## Record of ionisation energy, mean nearest-neighbour distance and band gap for films with (0001) faces

For 8 films with (0001) faces, the ionisation energy, mean nearest-neighbour distance and band gap were calculated with LDA using VASP 6.6.1. The results are tabulated below.

```
crystal           crystal structure                              film  ionisation energy (eV)  mean nearest-neighbour distance (Å)  band gap (eV)
GeO2(0001)                   P3_221                             7.5 Å                     8.5                               1.7490            2.9
GaInO3(0001)                    R-3                             4.7 Å                     5.6                               1.9747            1.3
Bi(0001)                       R-3m                             3.8 Å                     4.9                               3.0535            0.5
CdSnO3(0001)                      –           15 Å, Cd at the surface                     6.7                               2.0703            1.5
ZnCd2Sn3O9(0001)                  –           15 Å, Zn at the surface                     7.3                               2.0287            1.6
Si3F(0001)                        –  10 Å, H-capped, F at the surface                     6.6                               1.9746            0.5
Si15As2N18(0001)                  –            7 Å, As at the surface                     5.5                               1.7805            1.2
Gd2O3(0001)                   P-3m1                            17.3 Å                     6.0                               2.2809            2.8
```

Crystals with a larger band gap mostly had a higher ionisation energy as well. GaInO3(0001) and Si3F(0001) were one exception. Although GaInO3(0001) had the larger band gap (1.3 eV, against 0.5 eV for Si3F(0001)), its ionisation energy of 5.6 eV was lower than the 6.6 eV of Si3F(0001).

At the top of the range for ionisation energy stood GeO2(0001) with 8.5 eV, and at the bottom stood Bi(0001) with 4.9 eV. Averaged over the 5 crystals that contain oxygen, the ionisation energy was 6.8 eV, against 5.7 eV for the rest.